The mean nearest-neighbour distance and density of 7 crystals that contain silicon have been calculated with PBEsol, using Quantum ESPRESSO. The results are collected in the following table.

| crystal | mean nearest-neighbour distance (Å) | density (g/cm³) |
|---|---|---|
| ZrPt4MoSi6 (Pm) | 2.453 | 10.3 |
| SiO2 (Pna2_1) | 1.620 | 2.2 |
| CdSiSbAs (I2_12_12_1) | 2.506 | 5.2 |
| Li4Si2PN3 (Amm2) | 1.816 | 1.6 |
| SnSiO3 (Cm) | 1.797 | 4.8 |
| GeSiC2 (Cm) | 1.904 | 4.7 |
| TiSiGe (P2/c) | 2.537 | 5.6 |

The highest density in the table is found for ZrPt4MoSi6 (10.3 g/cm³), the lowest for Li4Si2PN3 (1.6 g/cm³). Where the mean nearest-neighbour distance is larger, the density is mostly higher too. This tendency is not followed by CdSiSbAs and ZrPt4MoSi6. Although CdSiSbAs has the larger mean nearest-neighbour distance (2.506 Å, compared with 2.453 Å for ZrPt4MoSi6), its density of 5.2 g/cm³ is lower than the 10.3 g/cm³ of ZrPt4MoSi6.